Calculated formation energy, maximum zone-centre phonon frequency without LO shift and mean nearest-neighbour distance of crystals of 5 elements

The table lists the formation energy, maximum zone-centre phonon frequency without LO shift and mean nearest-neighbour distance of 9 crystals of 5 elements, calculated with PET-OMat-S in UPET.

| crystal | structure | formation energy (eV/atom) | max. phonon at Γ, no LO shift (cm⁻¹) | mean nearest-neighbour distance (Å) |
|---|---|---|---|---|
| NaLi2HfCuSe4 | P-42m | -1.0651 | 355 | 2.586 |
| HfZn4Si2GeN8 | P1 | -0.6919 | 841 | 1.868 |
| In2Ag2IBr2Cl | P4mm | -0.5761 | 139 | 2.896 |
| Zn2Be2Te2SeS | P3m1 | -0.4714 | 489 | 2.395 |
| Zn3HgTe2SeS | Cm | -0.4603 | 251 | 2.511 |
| CoNi2PtSi2Ge2 | Pm | -0.3952 | 379 | 2.341 |
| GaAuHg2Se3S | Cm | -0.2599 | 286 | 2.478 |
| CdCuAgSiTe4 | I-4 | -0.1829 | 332 | 2.644 |
| FeGe3Te2SeS | Pm | -0.0328 | 258 | 2.614 |

At the top of the mean nearest-neighbour distance scale stands In2Ag2IBr2Cl with 2.896 Å, at the bottom HfZn4Si2GeN8 with 1.868 Å. Crystals with a higher maximum zone-centre phonon frequency without LO shift tend to have a smaller mean nearest-neighbour distance.

CdCuAgSiTe4 is an exception: its maximum zone-centre phonon frequency without LO shift is higher than that of Zn3HgTe2SeS (332 cm⁻¹ against 251 cm⁻¹), yet its mean nearest-neighbour distance is larger (2.644 Å against 2.511 Å). A further exception is NaLi2HfCuSe4, which has a higher maximum zone-centre phonon frequency without LO shift than GaAuHg2Se3S (355 cm⁻¹ against 286 cm⁻¹) but a larger mean nearest-neighbour distance (2.586 Å against 2.478 Å).